## Calculated Debye temperature and density for crystals of space group R3

Calculations with PET-OMat-S+D3(BJ) in UPET gave the Debye temperature and density listed here. The table holds 8 crystals of space group R3.

\begin{tabular}{lrr}
\hline
crystal & elastic Debye temperature (K) & density (g/cm³) \\
\hline
LaFe2BiO6 & 433.2 & 7.438 \\
AlGa4InAs6 & 305.9 & 5.064 \\
Y2GaN3 & 367.9 & 5.210 \\
Co4Sb3AsS4 & 460.7 & 7.174 \\
Li2ZrSeO6 & 670.9 & 4.660 \\
Sr2CaGa3Sn3H3 & 294.5 & 5.212 \\
Zr3Si3N8 & 579.0 & 4.760 \\
AlGaIn2S6 & 310.4 & 4.380 \\
\hline
\end{tabular}

Li2ZrSeO6 has the highest Debye temperature, at 670.9 K. Sr2CaGa3Sn3H3 has the lowest, at 294.5 K. There is no clear link between density and Debye temperature in these data. For the 4 crystals that contain gallium, the mean Debye temperature comes to 319.7 K. For all other crystals, it comes to 536.0 K.